### Crystals that contain aluminium: effective electron mass and band gap

Here we look at 15 crystals that contain aluminium. For each one, the table gives the effective electron mass and band gap, calculated with PBE using VASP. These calculations did not relax the structures themselves. The structures had already been relaxed with PBEsol.

```
crystal             electron mass (mₑ)  band gap (eV)
Al2Ga2BiAs3 (Fmm2)               0.028            0.3
AlGaIn2As4 (P-42m)               0.027            0.3
Sc2AlN3 (P-3m1)                  0.301            0.4
LaYAl2O6 (I-42m)                 0.648            3.7
LaYAl2O6 (Imm2)                  0.831            4.2
AlInCu2O4 (C2/m)                 0.529            1.0
Al2Ga2As3P (Cm)                  0.093            1.1
Al3InO6 (R32)                    0.355            3.8
Sc3Al2InN6 (Cm)                  0.491            1.2
AlInO3 (R3)                      0.297            2.7
Al5B3N8 (Pm)                     0.846            3.9
Al2InAsP2 (P3m1)                 0.347            1.4
Sc2AlGa3N6 (P31m)                0.231            2.5
MgZnAl4O8 (F-43m)                0.359            4.5
Al2AsPO8 (I-4)                   0.699            4.7
```

- If we pick out the 7 crystals that contain oxygen, their mean band gap comes to 3.5 eV. The others have a mean band gap of 1.4 eV.
- There is a tendency in the table: where the band gap is larger, the effective electron mass is usually larger as well. It is a tendency, not a strict law, so some crystals may not follow it.
- One exception is given by AlInO3 and AlInCu2O4, with values of band gap of 2.7 eV and 1.0 eV and values of effective electron mass of 0.297 mₑ and 0.529 mₑ. Here the crystal with the larger band gap, AlInO3, has the smaller effective electron mass.